Using VASP 6.6.1 at the PBEsol level, the reflectance at 589 nm and formation energy were computed for 8 crystals that contain indium, and the table below reports them.

| crystal | structure | reflectance at 589 nm (%) | formation energy (eV/atom) |
|---|---|---|---|
| VIn3O6 | R3 | 13 | -1.776 |
| ZnGa2In2CdO8 | Pm | 15 | -1.658 |
| AlGa4In3N8 | Pm | 21 | -0.449 |
| InCuSe2 | P-4m2 | 29 | -0.408 |
| In2Te3 | I4_1md | 32 | -0.225 |
| Al2Ga3InSb3As3 | P1 | 42 | -0.182 |
| AlGa3In2Sb3As3 | P1 | 43 | -0.157 |
| InTe | rock salt | 54 | -0.293 |

The two properties tend to move together: where the formation energy is higher, the reflectance at 589 nm is usually higher too. One exception is Al2Ga3InSb3As3 compared with InTe. Although the formation energy of Al2Ga3InSb3As3 is higher, at -0.182 eV/atom against -0.293 eV/atom, its reflectance at 589 nm of 42 % is lower than the 54 % of InTe.